**Elastic constant C13, elastic constant C44 and density of crystals of space group P4/mmm**

We collect here the elastic constant C13, elastic constant C44 and density of 17 crystals of space group P4/mmm. Each value was computed with MACE-MPA-0 using MACE 0.3.16.

\begin{tabular}{lrrr}
\hline
crystal & C13 (GPa) & C44 (GPa) & density (g/cm³) \\
\hline
FePdIr6 & 231 & 192.6 & 19.1 \\
HfIr & 184 & 64.9 & 17.7 \\
In2Pt8Te & 145 & 48.5 & 16.5 \\
ZnPt5Si & 150 & 64.2 & 16.5 \\
HfTaC2 & 146 & 211.6 & 13.5 \\
Co4NiRu5 & 247 & 168.9 & 10.6 \\
YPtSn2 & 71 & 39.6 & 9.7 \\
MgZnNiAu & 86 & 64.6 & 9.4 \\
AlCuAg2 & 89 & 50.2 & 8.2 \\
Al2Ir & 80 & 63.1 & 8.0 \\
Fe4Co4CN & 130 & 94.1 & 7.7 \\
Ba2Sn3PbO9 & 80 & 79.3 & 7.5 \\
Sn2Pb2Te3Se & 12 & 11.7 & 7.0 \\
BaZr2PbO6 & 88 & 64.0 & 6.8 \\
TiGa & 99 & 110.9 & 6.2 \\
CoMoSi4 & 145 & 69.6 & 5.9 \\
CsSrI2Cl & 3 & 3.4 & 3.5 \\
\hline
\end{tabular}

The elastic constant C44 ranges from 3.4 GPa for CsSrI2Cl to 211.6 GPa for HfTaC2. Where the elastic constant C13 is higher, the elastic constant C44 is usually higher as well.

One exception concerns In2Pt8Te and Ba2Sn3PbO9. Of the two, In2Pt8Te has the higher elastic constant C13, at 145 GPa compared with 80 GPa. Its elastic constant C44 of 48.5 GPa is nevertheless lower than the 79.3 GPa found for Ba2Sn3PbO9. The elastic constant C13 is almost identical for In2Pt8Te (145 GPa) and HfTaC2 (146 GPa). The elastic constant C44, by contrast, is 48.5 GPa for In2Pt8Te and 211.6 GPa for HfTaC2.